**Calculated minimum direct gaps of crystals of space group R3c**

Below are the minimum direct gaps of 7 crystals of space group R3c. They were calculated with HSE06@PBE. The program was GPAW 26.7.0. The geometries come from an earlier relaxation with PBE, a separate method. The mean atomic mass is fixed by the composition. It was not calculated.

```
crystal,minimum direct gap (eV),mean atomic mass (u)
ZnGeO3,3.08,37.2
LiSbS3,1.11,45.0
AlGaO3,5.38,28.9
LiNbS3,1.87,39.2
LiNbO3,5.50,29.6
MgZrO3,6.77,32.7
LiNbSe3,1.17,67.4
```

MgZrO3 has the largest minimum direct gap in the table, at 6.77 eV. LiSbS3 has the smallest, at 1.11 eV. In most cases, the crystal with the higher mean atomic mass has the smaller minimum direct gap. Compare MgZrO3 with AlGaO3. The mean atomic mass is higher for MgZrO3 (32.7 u against 28.9 u). The minimum direct gap is larger for MgZrO3 (6.77 eV against 5.38 eV). This runs against the tendency. 4 crystals in the table contain oxygen. Their mean minimum direct gap is 5.18 eV. The mean for the other crystals is 1.38 eV.